**Results for point defects in crystals that contain ruthenium: maximum atomic spin moment and density of states near the Fermi level**

The table below lists the maximum atomic spin moment and density of states near the Fermi level of 7 point defects in crystals that contain ruthenium, which I calculated with PBEsol in CP2K.

```
crystal	crystal structure	defect	max. spin moment of an atom (μB)	DOS within 0.4 eV of the Fermi level (states/eV per atom)
Ba2HfRuO6	Fm-3m	16.7% N	0.00	0.51
TiRuPb2O6	I4/m	16.7% F	0.76	0.35
KRu2BiO6	Imm2	8.33% N	0.91	0.53
SrRuO3	Imma	16.7% Cl	0.92	0.56
Al5Ni2Ru3	P2/m	16.7% Mn	2.86	0.39
BaRu2As2	I4/mmm	25% Cr	2.89	0.65
VRu	CsCl type	25% Mn	3.39	1.15
```

- Crystals with a larger maximum atomic spin moment mostly had a higher density of states near the Fermi level as well.
- One exception was Al5Ni2Ru3 with 16.7% Mn: its maximum atomic spin moment was larger than that of KRu2BiO6 with 8.33% N (2.86 μB against 0.91 μB), yet its density of states near the Fermi level was lower (0.39 states/eV per atom against 0.53 states/eV per atom).
- The maximum atomic spin moment ranged from 0.00 μB for Ba2HfRuO6 with 16.7% N up to 3.39 μB for VRu with 25% Mn.